The table below lists the effective electron mass, effective hole mass and band gap of 13 crystals that contain indium. All values were calculated with PBEsol using VASP 6.6.1.

| crystal | structure | electron mass (mₑ) | hole mass (mₑ) | band gap (eV) |
|---|---|---|---|---|
| GaInP2N4O2 | P1 | 0.523 | 1.77 | 3.03 |
| Sc2AlGaInN5 | Imm2 | 0.445 | 0.47 | 1.38 |
| CsInI4 | Cmmm | 0.348 | 2.27 | 1.07 |
| Y2Sc3Al2InN8 | Pm | 0.330 | 0.49 | 0.65 |
| YAl3In2N6 | Cm | 0.210 | 1.35 | 1.51 |
| MgInS2I | P2/m | 0.178 | 0.48 | 0.95 |
| Al3In5N8 | C2/m | 0.158 | 0.68 | 1.16 |
| InAlN2 | P-6m2 | 0.139 | 0.59 | 0.69 |
| ZnIn2Se4 | Ama2 | 0.094 | 0.25 | 0.70 |
| AlGaInAs2P | Cc | 0.067 | 0.15 | 0.91 |
| AlGaInAs2P | Pm | 0.058 | 0.13 | 0.65 |
| AlIn2As2P | P3m1 | 0.043 | 0.10 | 0.47 |
| Al2In2Sb3As | Pmm2 | 0.037 | 0.07 | 0.32 |

If we compare the effective hole mass with the effective electron mass, we see a general tendency for a larger effective hole mass to come with a larger effective electron mass. An exception is Al3In5N8. Its effective hole mass (0.68 mₑ) is larger than that of Sc2AlGaInN5 (0.47 mₑ), while its effective electron mass (0.158 mₑ) is smaller than that of Sc2AlGaInN5 (0.445 mₑ). InAlN2 and MgInS2I also go against the tendency. InAlN2 has the larger effective hole mass of the two, 0.59 mₑ compared with 0.48 mₑ, but its effective electron mass of 0.139 mₑ is smaller than the 0.178 mₑ of MgInS2I. Among the crystals, 4 contain arsenic. Their mean effective electron mass is 0.051 mₑ, against 0.269 mₑ for the other crystals.

As a rule, PBEsol underestimates band gaps compared with measurement.